### The band gap and surface energy of films with (010) faces

Below, the band gap and surface energy of 11 films with (010) faces are shown. These values were obtained from PBEsol calculations in GPAW 26.7.0 with local orbitals.

| crystal | crystal structure | film | band gap (eV) | surface energy (J/m²) |
|---|---|---|---|---|
| NbNO(010) | P2_1/c | 5.0 Å | 1.0 | 3.14 |
| Si2CN4(010) | P2_1/m | 4.1 Å | 0.6 | 2.14 |
| TiSiN2O(010) | Cc | 11.6 Å | 1.8 | 1.60 |
| FeSb2(010) | Pnnm | 6.4 Å | 0.0 | 1.42 |
| ScAlN2(010) | Pmmn | 8.7 Å | 1.0 | 1.29 |
| IrBi2(010) | P2_1/c | 10.2 Å | 0.0 | 1.00 |
| Nb2O5(010) | Pmmn | 19.3 Å | 0.9 | 0.80 |
| Sn2PbO3(010) | P2_1/m | 5.9 Å | 0.9 | 0.63 |
| Zn2Cd3S5(010) | Cm | 7.9 Å | 1.9 | 0.53 |
| Bi2Sb2Te5Se(010) | Cm | 6.4 Å | 0.0 | 0.52 |
| Pb6Te3Se2S(010) | C2/m | 13.2 Å | 0.7 | 0.44 |

The surface energy ranges from 0.44 J/m² for Pb6Te3Se2S(010) to 3.14 J/m² for NbNO(010). Between surface energy and band gap, no clear connection appears in this table. Compare Zn2Cd3S5(010) and Bi2Sb2Te5Se(010). Their surface energy is close (0.53 J/m², 0.52 J/m²). Their band gap clearly differs (1.9 eV, 0.0 eV).